Sheets that contain tin: calculated minimum direct gap, ionisation energy and electron affinity

For 6 sheets that contain tin, the table reports the minimum direct gap, ionisation energy and electron affinity. All entries come from MS2 calculations that we run in GPAW 26.7.0. Before computing these values, we optimize the structures with rev-vdW-DF2.

```
crystal          form  minimum direct gap (eV)  ionisation energy (eV)  electron affinity (eV)
Sn2TeSe  single layer                      0.5                   4.051                     3.7
SnSe         3 layers                      1.0                   4.465                     3.7
GeSnTe2  single layer                      0.7                   4.529                     3.8
GeSnSe2  single layer                      1.2                   4.824                     4.0
GeSnS2   single layer                      1.5                   4.869                     3.9
GeSnO2   single layer                      2.1                   5.837                     4.1
```

The ionisation energy and the electron affinity follow a common trend: where the ionisation energy is higher, the electron affinity is usually larger too. One exception is GeSnS2: its ionisation energy is higher than that of GeSnSe2 (4.869 eV against 4.824 eV), yet its electron affinity is smaller (3.9 eV against 4.0 eV).